A table of effective hole mass and band gap for crystals that contain selenium

Using revTPSS in VASP 6.6.1, we calculated the effective hole mass and band gap of 7 crystals that contain selenium, and the results are listed below. The geometries come from an earlier relaxation with r2SCAN+D3(BJ).

\begin{tabular}{lrr}
\hline
crystal & hole mass (mₑ) & band gap (eV) \\
\hline
WMoTe2Se2 (Pm) & 1.40 & 0.791 \\
W2Mo2TeSe4S3 (Pm) & 0.97 & 0.759 \\
WMoTeSe2S (Pm) & 1.05 & 0.743 \\
W4Se5S3 (P3m1) & 0.83 & 0.700 \\
W2Mo2Te3Se4S (Pm) & 1.18 & 0.699 \\
Ga2TeSe (P6\_3mc) & 0.27 & 0.678 \\
Zr2Se3S (Cm) & 0.36 & 0.469 \\
\hline
\end{tabular}

On the whole, effective hole mass and band gap go together here: where the effective hole mass is larger, the band gap is usually larger too. Exceptions exist. For W2Mo2Te3Se4S, the effective hole mass is 1.18 mₑ and the band gap 0.699 eV, for W2Mo2TeSe4S3 they are 0.97 mₑ and 0.759 eV, so the effective hole mass of W2Mo2Te3Se4S is larger while its band gap is smaller. Splitting the table, the 4 entries that contain molybdenum come out at a mean band gap of 0.748 eV, compared with 0.616 eV for the remainder.